**Crystals of space group P-1: minimum direct gaps**

Calculations with PBEsol+D3(BJ) in VASP give the minimum direct gaps of the 7 crystals of space group P-1 listed in the table below. All crystal structures were first relaxed with a different method, namely r2SCAN+D3(BJ), and then used in these calculations. The mean atomic mass in the table is not a result of the calculations. It follows directly from the formula.

| crystal | minimum direct gap (eV) | mean atomic mass (u) |
|---|---|---|
| H3Se2C4NO | 0.7 | 21.73 |
| H2C7S6 | 1.0 | 18.56 |
| H16C11O2 | 2.8 | 6.22 |
| Te2H16C11 | 0.7 | 13.91 |
| H3C4S2NO | 1.2 | 13.20 |
| H16Se2C11 | 1.4 | 10.56 |
| H16C11S2 | 1.7 | 7.32 |

On the whole, the mean atomic mass is lower where the minimum direct gap is larger. This is a tendency, not a strict law. Exceptions exist, and H2C7S6 and Te2H16C11 provide one. Although H2C7S6 has the larger minimum direct gap of the two, 1.0 eV against 0.7 eV, its mean atomic mass of 18.56 u is higher than that of Te2H16C11, 13.91 u.